# How crystals that contain oxygen compare in refractive index, minimum optical phonon frequency and effective electron mass

Here are 16 crystals that contain oxygen, each with its refractive index, minimum optical phonon frequency and effective electron mass. The numbers come from calculations with PBEsol, run in VASP 6.6.1.

| crystal | structure | long-wavelength refractive index | min. optical phonon at Γ (cm⁻¹) | electron mass (mₑ) |
|---|---|---|---|---|
| MgHfB2O6 | R-3 | 1.87 | 163.59 | 1.88 |
| TiGe3O8 | C2/m | 2.28 | 117.61 | 1.21 |
| HfTiPb2O6 | R3m | 2.63 | -67.49 | 1.14 |
| CaCO3 | Pnma | 1.72 | 82.82 | 1.03 |
| Sc2O3 | R3m | 2.17 | 137.36 | 0.87 |
| NaNbO3 | R3c | 2.33 | 82.42 | 0.82 |
| Cs2IBrO6 | Cm | 1.83 | 52.10 | 0.67 |
| KNbO2 | P6_3/mmc | 2.90 | 71.40 | 0.65 |
| Si2CO6 | C222 | 1.61 | -145.54 | 0.54 |
| AlBiO3 | R-3c | 2.66 | -112.79 | 0.44 |
| CsCdCO3F | P-6m2 | 1.77 | -293.98 | 0.38 |
| HfSnO4 | R-3m | 2.33 | 111.71 | 0.35 |
| Mg2ZrTiO6 | I4/m | 2.34 | -266.31 | 0.35 |
| Zn2Al3GaO8 | R-3m | 1.91 | 177.34 | 0.32 |
| LaAl2BiO6 | R32 | 2.43 | -81.37 | 0.32 |
| SnSiO4 | P-4m2 | 2.16 | 88.11 | 0.23 |

There is no clear link between the minimum optical phonon frequency and the refractive index in these crystals. The 3 crystals that contain carbon have a mean refractive index of 1.70. The others average 2.30.

The refractive index is highest for KNbO2 (2.90) and lowest for Si2CO6 (1.61). The minimum optical phonon frequency barely separates CaCO3 (82.82 cm⁻¹) from NaNbO3 (82.42 cm⁻¹). The refractive index does, at 1.72 and 2.33.

Imaginary phonon frequencies appear in the table as negative numbers. Their presence means the structure cannot stay stable in this form.